This table brings together 8 point defects in crystals that contain titanium and their distance to the site's neighbours, substitution energy and change in volume per atom. The numbers come from PET-OMAD-S calculations run in UPET 0.3.1.

| crystal | crystal structure | defect | mean distance to neighbours (Å) | substitution energy (eV) | change in volume (%) |
|---|---|---|---|---|---|
| Ti4As3 | I-43d | Ga-doped, cell of 28 atoms | 2.6604 | 0.940 | 0.03 |
| Ti2Cu | I4/mmm | Mo-doped, cell of 27 atoms | 2.7660 | 0.665 | -0.62 |
| TiNiSi2 | Pmmm | Hf-doped, cell of 32 atoms | 2.6712 | 0.432 | 1.65 |
| Ti8Si7Ge | C2/m | Ga-doped, cell of 32 atoms | 2.7513 | 0.180 | 0.19 |
| ZrTiSi4 | F222 | Hf-doped, cell of 36 atoms | 2.7335 | 0.099 | -0.22 |
| TiAl4Cu | I4/mmm | Pb-doped, cell of 24 atoms | 2.7848 | -0.021 | 1.76 |
| Ti2InN | P6_3/mmc | Sn-doped, cell of 32 atoms | 2.9975 | -0.138 | -0.04 |
| Ti2Sn | P6_3/mmc | Sb-doped, cell of 36 atoms | 2.8956 | -0.246 | -0.07 |

The distance to the site's neighbours and the substitution energy mostly pull in opposite directions here: a larger distance to the site's neighbours usually comes with a lower substitution energy. Mo-doped Ti2Cu goes against this: its distance to the site's neighbours is larger than that of Hf-doped ZrTiSi4 (2.7660 Å against 2.7335 Å), yet its substitution energy is higher (0.665 eV against 0.099 eV). The defect energies are for neutral defects, with atoms exchanged with the pure elements.